Films that contain molybdenum: mean nearest-neighbour distance and surface energy

Using SevenNet with SevenNet-l3i5, we calculated the mean nearest-neighbour distance and surface energy of 11 films that contain molybdenum. The results are tabulated here.

```
crystal	crystal structure	film	mean nearest-neighbour distance (Å)	surface energy (J/m²)
TlMo3Te3(0001)	P6_3/m	6.9 Å	2.8255	0.58
HfMo(010)	Cmmm	14.7 Å	2.7871	1.10
MoSi2(100)	I4/mmm	8.0 Å	2.5401	2.21
Ni4Mo(100)	I4/m	5.7 Å	2.4268	2.62
TiMoP2(010)	Imm2	8.2 Å	2.4263	2.02
NiMoSi(110)	half-Heusler	7.9 Å	2.3817	2.01
MoN(11-20)	WC type	8.6 Å	2.1197	1.63
Mo2C(010)	Pbcn	12.1 Å	2.0697	3.19
HfMoCN(11-20)	P3m1	5.9 Å	2.0578	1.96
TiMoN2(10-10)	P-3m1	5.0 Å	2.0535	1.07
WMoN(110)	I4_1md	4.5 Å	1.9888	2.31
```

Among all entries, TlMo3Te3(0001) has the largest mean nearest-neighbour distance at 2.8255 Å, while WMoN(110) has the smallest at 1.9888 Å. The tabulated values show no consistent link between surface energy and mean nearest-neighbour distance.